Here 11 crystals that contain tungsten are listed with formation energy, mean nearest-neighbour distance and density. These values were calculated in the unnamed code with r2SCAN.

```
crystal	formation energy (eV/atom)	mean nearest-neighbour distance (Å)	density (g/cm³)
Nb5WMo4 (P4/mmm)	-0.12	2.7871	10.3
Pt4W (I4/m)	-0.28	2.7395	21.0
Pt2W (I4/mmm)	-0.21	2.7358	20.5
TaWSi2Ge2 (Cm)	-0.16	2.6641	10.6
Ta2WMoP4 (Pmm2)	-0.78	2.4846	10.5
AlRuWC (P-6m2)	0.02	2.2328	11.0
AlWAsC (P3m1)	0.27	2.1263	7.7
ZrW3O8 (P1)	-2.20	2.0267	10.1
TaWO4 (Cmmm)	-2.37	1.9851	10.4
HfWO4 (P-42_1m)	-2.75	1.9810	9.9
TiWO5 (Amm2)	-2.62	1.8747	5.7
```

Of the crystals in the table, Pt4W has the highest density, at 21.0 g/cm³. The lowest density belongs to TiWO5, at 5.7 g/cm³. Crystals with a larger mean nearest-neighbour distance mostly have a higher density as well. The rule has exceptions. Compare Nb5WMo4 with AlRuWC. The mean nearest-neighbour distance of Nb5WMo4 is larger: 2.7871 Å against 2.2328 Å. The density of Nb5WMo4 is lower: 10.3 g/cm³ against 11.0 g/cm³.